Elemental crystals: minimum direct gap, volume per atom and density

The table below gives the minimum direct gap, volume per atom and density of 7 elemental crystals. All values come from AM05 calculations carried out in VASP 6.6.1.

```
crystal  structure  minimum direct gap (eV)  volume per atom (Å³)  density (g/cm³)
Ge        P4_32_12                      0.4                 20.67            5.835
Si         diamond                      2.5                 20.09            2.321
Si        P6_3/mmc                      1.2                 20.06            2.325
B             R-3m                      1.7                  7.15            2.511
C         P6_3/mmc                      5.2                  5.61            3.553
C          diamond                      5.5                  5.61            3.558
C              R-3                      4.7                  5.52            3.612
```

Among these crystals, C (diamond) has the largest minimum direct gap, 5.5 eV, and Ge the smallest, 0.4 eV. On the whole, the minimum direct gap falls as the volume per atom rises, although the trend admits exceptions. One exception concerns C (diamond) and C (R-3): C (diamond) has the larger volume per atom, 5.61 Å³ compared with 5.52 Å³, but its minimum direct gap, 5.5 eV, is larger than the 4.7 eV of C (R-3).